## Calculated energy above the bulk, band gap, electron affinity and mean nearest-neighbour distance of sheets that contain oxygen

Calculations with r2SCAN+D3(BJ) in VASP gave the energy above the bulk, band gap, electron affinity and mean nearest-neighbour distance of 9 sheets that contain oxygen, which are collected in this table.

<table>
<tr><th>crystal</th><th>form</th><th>energy above the bulk (J/m²)</th><th>band gap (eV)</th><th>electron affinity (eV)</th><th>mean nearest-neighbour distance (Å)</th></tr>
<tr><td>Ge3Sb2O9</td><td>2 layers</td><td>0.70</td><td>3.910</td><td>1.972</td><td>1.7758</td></tr>
<tr><td>AgNO2</td><td>3 layers</td><td>0.63</td><td>0.974</td><td>5.575</td><td>1.4826</td></tr>
<tr><td>Hg4TeSO8</td><td>single layer</td><td>0.52</td><td>2.720</td><td>4.538</td><td>1.8066</td></tr>
<tr><td>PtO2</td><td>4 layers</td><td>0.50</td><td>1.683</td><td>5.568</td><td>2.0342</td></tr>
<tr><td>SbAsO4</td><td>2 layers</td><td>0.49</td><td>3.942</td><td>2.776</td><td>1.7456</td></tr>
<tr><td>Ge2CO2</td><td>single layer</td><td>0.45</td><td>2.239</td><td>5.555</td><td>1.8299</td></tr>
<tr><td>VClO</td><td>single layer</td><td>0.25</td><td>0.208</td><td>5.539</td><td>2.0987</td></tr>
<tr><td>AlClO</td><td>single layer</td><td>0.24</td><td>6.959</td><td>1.262</td><td>2.0017</td></tr>
<tr><td>As2O3</td><td>3 layers</td><td>0.21</td><td>4.041</td><td>2.166</td><td>1.7820</td></tr>
</table>

Crystals with a larger electron affinity mostly had a smaller band gap. PtO2 and VClO went against this. With an electron affinity of 5.568 eV, PtO2 exceeded VClO, at 5.539 eV, yet the band gap of PtO2 was 1.683 eV and thus larger than the 0.208 eV of VClO. The calculated electron affinity was largest for AgNO2 (5.575 eV) and smallest for AlClO (1.262 eV).